## How crystals that contain titanium compare in densities of states near the Fermi level

Calculations with PBEsol in FLEUR MaX-R8.1 supply the densities of states near the Fermi level of 18 crystals that contain titanium, which the following table sets side by side. Before these calculations, PBE relaxes the crystal structures. Unlike the other columns, the mean atomic mass needs no calculation beyond the formula itself.

| crystal | structure | DOS within 0.2 eV of the Fermi level (states/eV per atom) | mean atomic mass (u) |
|---|---|---|---|
| TiTaCoRu | P4mm | 0.79 | 97.20 |
| ZrTiSi4 | F222 | 0.36 | 41.91 |
| TiNb2C3 | Immm | 0.33 | 44.95 |
| ZrTi | CsCl type | 2.19 | 69.55 |
| TiAlMo | P3m1 | 0.76 | 56.93 |
| TiTaSi4 | F222 | 0.26 | 56.86 |
| HfTiSi2 | Cmmm | 0.54 | 70.63 |
| TiWCN | Pmm2 | 0.64 | 64.43 |
| Ba2TiMoO6 | Fm-3m | 0.34 | 51.45 |
| TiNbSi4 | F222 | 0.26 | 42.19 |
| Ti4AlMo2Sn | R-3m | 0.54 | 66.13 |
| TiNb2C | P6_3/mmc | 1.18 | 61.42 |
| HfTi3P3C | R3m | 0.48 | 53.38 |
| Ti4C3N | R-3m | 0.21 | 30.19 |
| Ti6GaBSb | P-6 | 0.68 | 54.39 |
| TiGa | P4/mmm | 0.73 | 58.80 |
| ZrTi3Si4 | Pmm2 | 0.48 | 43.40 |
| TiO | rock salt | 0.63 | 31.93 |

Crystals with a higher density of states near the Fermi level mostly have a higher mean atomic mass as well. Compare TiO with TiTaSi4. The density of states near the Fermi level is higher for TiO, 0.63 states/eV per atom against 0.26 states/eV per atom, and still the mean atomic mass of TiO is lower: 31.93 u against 56.86 u. The density of states near the Fermi level ranges from 0.21 states/eV per atom for Ti4C3N up to 2.19 states/eV per atom for ZrTi.